Point defects in crystals that contain indium: change in volume per atom and distance to the site's neighbours

We tabulate the change in volume per atom and distance to the site's neighbours for 13 point defects in crystals that contain indium. Every entry was calculated. The method is PBE+D3(BJ), and the program is GPAW 26.7.0.

\begin{tabular}{lrrrr}
\hline
crystal & crystal structure & defect & change in volume (\%) & mean distance to neighbours (Å) \\
\hline
In8Te3Se3S2 & P3m1 & 4.17\% Si & -0.58 & 2.421 \\
GaInAsN & Pmm2 & 25\% Si, −2\% biaxial strain in the (100) plane & -2.58 & 2.423 \\
GaIn3Se2S2 & P3m1 & 8.33\% Ge & -0.25 & 2.478 \\
GaIn3Se4 & P3m1 & 16.7\% Ge & -0.65 & 2.524 \\
In2SeS & P6\_3mc & Ga-doped, cell of 32 atoms & -1.03 & 2.529 \\
Ga3InTeSe3 & P1 & Ge-doped, cell of 32 atoms & 0.57 & 2.561 \\
TaInSe2S2 & Pm & Sn-doped, cell of 24 atoms & -1.23 & 2.643 \\
GaIn3TeSe3 & P3m1 & Ge-doped, cell of 32 atoms & -0.66 & 2.713 \\
InSe & R3m & Hg-doped, cell of 28 atoms & -0.64 & 2.726 \\
In4As3P & Amm2 & 25\% Pb & 5.73 & 2.752 \\
GaInSe2 & R3m & 12.5\% Sb & 1.22 & 2.803 \\
In2BiF & P4/nmm & 25\% Se & -1.15 & 2.908 \\
In2Te5 & Cmc2\_1 & 12.5\% Sn & -0.52 & 2.980 \\
\hline
\end{tabular}

There is no clear trend of the change in volume per atom with the distance to the site's neighbours in this table. Of all crystals here, In4As3P with 25% Pb has the largest change in volume per atom. Its value is 5.73 %. The smallest change in volume per atom is that of GaInAsN with 25% Si, at -2.58 %.